**How crystals of three elements compare: band gaps**

Here are 6 crystals of three elements with their band gaps. None of these numbers were measured. They come from LDA calculations run in the unnamed plane-wave code. The mean atomic mass is simply worked out from the chemical formula, not from the calculations.

| crystal | structure | mean atomic mass (u) | band gap (eV) |
|---|---|---|---|
| CaTiO3 | Cmcm | 27.2 | 2.20 |
| SrHfO3 | Imma | 62.8 | 3.95 |
| CsPb2Cl5 | I4/mcm | 90.6 | 3.61 |
| BaRu2As2 | I4/mmm | 97.9 | 0.00 |
| SrHfO3 | Cmcm | 62.8 | 3.97 |
| ErVO4 | I4_1/amd | 47.0 | 0.11 |

SrHfO3 (Cmcm) has the largest band gap in the table, at 3.97 eV. BaRu2As2 has the smallest, at 0.00 eV. Knowing the mean atomic mass of a crystal in this table tells you little about its band gap.

LDA tends to give band gaps that are smaller than the measured values.